**Crystals of space group P3m1 and their calculated elastic constant C44, transverse speed of sound and elastic constant C13**

We collect here the elastic constant C44, transverse speed of sound and elastic constant C13 of 16 crystals of space group P3m1. Each value was computed with SevenNet-0 using SevenNet.

| crystal | C44 (GPa) | transverse speed of sound (km/s) | C13 (GPa) |
|---|---|---|---|
| TiWN | 97 | 3.0 | 218 |
| AgRh2Ru | 34 | 1.9 | 161 |
| Zr3Ni2PdSi3 | 36 | 1.8 | 127 |
| MnCo9PdPt | 40 | 2.2 | 118 |
| AlBAsN | 34 | 3.4 | 103 |
| In2NiAuPd2 | 7 | 1.0 | 98 |
| Si7GeC8 | 105 | 5.8 | 93 |
| FeCo4Ni | 55 | 2.6 | 71 |
| Al2GaP3 | 26 | 3.2 | 55 |
| AlGa2P3 | 26 | 2.9 | 52 |
| Al2Ga3InP6 | 25 | 2.8 | 48 |
| Be3HgS4 | 27 | 2.7 | 47 |
| EuZn2AsP | 20 | 1.9 | 44 |
| Be3HgSe2S2 | 25 | 2.4 | 37 |
| Zn4TeSe2S | 17 | 2.0 | 36 |
| MgCdSeS | 12 | 1.9 | 32 |

The data show a tendency for the elastic constant C13 and the elastic constant C44 to move together. A crystal with a higher elastic constant C13 mostly has a higher elastic constant C44. In2NiAuPd2 runs against this tendency when compared with Be3HgS4. Its elastic constant C13 is higher, with 98 GPa as opposed to 47 GPa. Its elastic constant C44, however, is lower, with 7 GPa as opposed to 27 GPa. The 4 crystals that contain sulfur have a mean elastic constant C13 of 38 GPa. The remaining crystals average 99 GPa.